Volume per atom and density of crystals of two elements: calculated values

For 12 crystals of two elements, the volume per atom and density given here were obtained from calculations with TM, performed in VASP 6.6.1. The mean atomic mass given in the table is not a result of the calculations. It follows directly from the chemical formula.

```
crystal    structure  mean atomic mass (u)  volume per atom (Å³)  density (g/cm³)
AlOs3          Fm-3m                   149                13.947             17.8
AuSn       NiAs type                   158                22.400             11.7
CuPd       CsCl type                    85                13.040             10.8
GaRu       CsCl type                    85                13.455             10.5
HgTe        wurtzite                   164                34.785              7.8
SnO2          rutile                    50                12.303              6.8
MnN           I4/mmm                    34                 8.862              6.5
InP      zinc blende                    73                25.392              4.8
TiO2          rutile                    27                10.553              4.2
AlN         P4_2/mnm                    20                10.811              3.1
AlP      zinc blende                    29                20.251              2.4
CaH2        fluorite                    14                13.029              1.8
```

The volume per atom ranges from 8.862 Å³ for MnN to 34.785 Å³ for HgTe. In general, the mean atomic mass tends to be higher where the volume per atom is larger.

CaH2 and MnN do not follow the tendency. The volume per atom is 13.029 Å³ for CaH2 and 8.862 Å³ for MnN, so larger for CaH2, while the mean atomic mass of CaH2 (14 u) is lower than that of MnN (34 u). A further exception is found for InP and AlOs3: InP has the larger volume per atom of the two (25.392 Å³ against 13.947 Å³), yet its mean atomic mass of 73 u is lower than that of AlOs3 (149 u). The crystals CuPd and CaH2 are almost equal in volume per atom (13.040 Å³ and 13.029 Å³) but distinctly different in mean atomic mass (85 u and 14 u).